**Results for hafnium-doped crystals that contain nitrogen: substitution energy and density of states near the Fermi level**

The table lists the substitution energy and density of states near the Fermi level of 10 hafnium-doped crystals that contain nitrogen, calculated with r2SCAN in VASP 6.6.1.

```json
[
  {"crystal": "YSc2N3", "crystal structure": "P-3m1", "defect": "Hf-doped, cell of 24 atoms", "substitution energy (eV)": -0.5, "DOS within 0.4 eV of the Fermi level (states/eV per atom)": 0.089},
  {"crystal": "Ta2NbN3", "crystal structure": "P-6", "defect": "Hf-doped, cell of 36 atoms", "substitution energy (eV)": -0.9, "DOS within 0.4 eV of the Fermi level (states/eV per atom)": 0.090},
  {"crystal": "YZrN2", "crystal structure": "R-3m", "defect": "Hf-doped, cell of 28 atoms", "substitution energy (eV)": -0.1, "DOS within 0.4 eV of the Fermi level (states/eV per atom)": 0.215},
  {"crystal": "TaNb2N3", "crystal structure": "Amm2", "defect": "Hf-doped, cell of 30 atoms", "substitution energy (eV)": -0.4, "DOS within 0.4 eV of the Fermi level (states/eV per atom)": 0.224},
  {"crystal": "Zr2CN", "crystal structure": "R-3m", "defect": "Hf-doped, cell of 28 atoms", "substitution energy (eV)": -0.1, "DOS within 0.4 eV of the Fermi level (states/eV per atom)": 0.235},
  {"crystal": "ZrNb2CN2", "crystal structure": "Immm", "defect": "Hf-doped, cell of 30 atoms", "substitution energy (eV)": -0.1, "DOS within 0.4 eV of the Fermi level (states/eV per atom)": 0.351},
  {"crystal": "Zr2InN", "crystal structure": "P6_3/mmc", "defect": "Hf-doped, cell of 32 atoms", "substitution energy (eV)": 0.1, "DOS within 0.4 eV of the Fermi level (states/eV per atom)": 0.389},
  {"crystal": "ZrTi3N4", "crystal structure": "Pm-3m", "defect": "Hf-doped, cell of 32 atoms", "substitution energy (eV)": -0.4, "DOS within 0.4 eV of the Fermi level (states/eV per atom)": 0.418},
  {"crystal": "Zr2N", "crystal structure": "P4_2/mnm", "defect": "Hf-doped, cell of 24 atoms", "substitution energy (eV)": 0.0, "DOS within 0.4 eV of the Fermi level (states/eV per atom)": 0.449},
  {"crystal": "Ti2InN", "crystal structure": "P6_3/mmc", "defect": "Hf-doped, cell of 32 atoms", "substitution energy (eV)": 0.2, "DOS within 0.4 eV of the Fermi level (states/eV per atom)": 0.502}
]
```

The highest substitution energy in the table belongs to Hf-doped Ti2InN, at 0.2 eV, and the lowest to Hf-doped Ta2NbN3, at −0.9 eV. Where the density of states near the Fermi level is higher, the substitution energy is usually higher too. Hf-doped ZrTi3N4 and Hf-doped YZrN2 run against this tendency: Hf-doped ZrTi3N4 has the higher density of states near the Fermi level (0.418 states/eV per atom against 0.215 states/eV per atom), yet its substitution energy is lower, −0.4 eV against −0.1 eV. All defects are neutral, with energies given for atoms exchanged with the pure elements.